So far, 10 films that contain gallium have been calculated with PET-OMat-S in UPET 0.3.1, and their mean nearest-neighbour distance and surface energy are listed in the table.

| crystal | crystal structure | film | mean nearest-neighbour distance (Å) | surface energy (J/m²) |
|---|---|---|---|---|
| GaAu(100) | Pnma | 12.1 Å | 2.63 | 0.662 |
| Sr3GaN3(0001) | P6_3/m | 5.4 Å | 2.21 | 0.461 |
| Ga4SbAsP2(010) | Cm | 4.0 Å | 2.38 | 0.437 |
| HfGaCo(10-10) | P-62m | 11.9 Å | 2.52 | 1.958 |
| AlGaInSb3(100) | Imm2 | 8.9 Å | 2.72 | 0.433 |
| GaInAs2(100) | Pmn2_1 | 16.5 Å | 2.53 | 0.384 |
| SrZnGaPt(11-20) | R3m | 4.4 Å | 2.68 | 0.686 |
| GaIn2Sb3(100) | I-4m2 | 6.9 Å | 2.79 | 0.385 |
| Ga4InSb2As3(010) | Imm2 | 4.3 Å | 2.52 | 0.379 |
| GaNiIrBi(100) | Pmn2_1 | 3.9 Å | 2.47 | 0.696 |

Here, surface energy seems unrelated to mean nearest-neighbour distance. The mean nearest-neighbour distance of HfGaCo(10-10) (2.52 Å) is close to that of GaInAs2(100) (2.53 Å), but the surface energy is not: 1.958 J/m² compared with 0.384 J/m². For mean nearest-neighbour distance, the range runs from 2.21 Å for Sr3GaN3(0001) up to 2.79 Å for GaIn2Sb3(100).